## Young's modulus, Poisson's ratio and bulk modulus for a set of crystals that contain tin

Calculations with PET-OMat-S in UPET 0.3.1 provide the Young's modulus, Poisson's ratio and bulk modulus of the 10 crystals that contain tin shown in the table below.

```
crystal          structure  Young's modulus (GPa)  Poisson's ratio  bulk modulus (GPa)
Sr4Ca4GeSn3             Pm                  44.28            0.239               28.26
Mn6InSn              P-6m2                 139.35            0.284              107.61
Cd2Sn2As3P              C2                  60.33            0.289               47.74
Sn2SeS                R-3m                  59.37            0.304               50.59
CoSnO3                 R3c                 189.95            0.309              165.73
CdSnAs2              P-4m2                  48.48            0.314               43.50
Ni3SiSn3                Cm                 113.78            0.320              105.47
MnCdCu4Sn2S8          Amm2                  64.18            0.334               64.41
MgZnSn        half-Heusler                  37.37            0.349               41.15
InPd6Sn              Fm-3m                 123.71            0.354              141.55
```

CoSnO3 stands at the upper end of the range, with a bulk modulus of 165.73 GPa, and Sr4Ca4GeSn3 at the lower end, with 28.26 GPa. A higher Young's modulus is, for the most part, accompanied by a higher bulk modulus. Sr4Ca4GeSn3 departs from this tendency. Its Young's modulus is higher than that of MgZnSn (44.28 GPa against 37.37 GPa), yet its bulk modulus is lower (28.26 GPa against 41.15 GPa).